This table holds calculated values of the change in volume per atom and distance to the site's neighbours for 10 germanium-doped crystals, obtained with rigid-ion Morse in LAMMPS.

\begin{tabular}{lrrrr}
\hline
crystal & crystal structure & defect & change in volume (\%) & mean distance to neighbours (Å) \\
\hline
ZrO2 & rutile & Ge-doped, cell of 24 atoms & -3.194 & 1.9558 \\
BaSnO3 & cubic perovskite & Ge-doped, cell of 40 atoms & -1.870 & 1.9570 \\
Ca2SnO4 & Pbam & Ge-doped, cell of 56 atoms & -1.133 & 1.9352 \\
SrTiO3 & cubic perovskite & Ge-doped, cell of 40 atoms & -0.895 & 1.9167 \\
TiO2 & I4\_1/amd & Ge-doped, cell of 54 atoms & -0.625 & 1.9103 \\
Zn2SiSnO6 & P2\_1/c & Ge-doped, cell of 40 atoms & 1.011 & 1.8861 \\
MgSiO3 & Imm2 & Ge-doped, cell of 30 atoms & 1.497 & 1.8813 \\
Li2SiO3 & Cmc2\_1 & Ge-doped, cell of 36 atoms & 1.709 & 1.7068 \\
Ni2SiO4 & spinel & Ge-doped, cell of 28 atoms & 1.838 & 1.7246 \\
SiO2 & C2/c & Ge-doped, cell of 24 atoms & 2.893 & 1.7081 \\
\hline
\end{tabular}

Crystals with a larger change in volume per atom tend to have a smaller distance to the site's neighbours, though the relation is not strict. Compared with Ge-doped ZrO2, Ge-doped BaSnO3 has a larger change in volume per atom, -1.870 % against -3.194 %, but a distance to the site's neighbours that is larger, 1.9570 Å against 1.9558 Å. The change in volume per atom ranges from -3.194 % for Ge-doped ZrO2 to 2.893 % for Ge-doped SiO2. Splitting the table, we find a mean change in volume per atom of 1.790 % for the 5 crystals that contain silicon and of -1.543 % for the rest.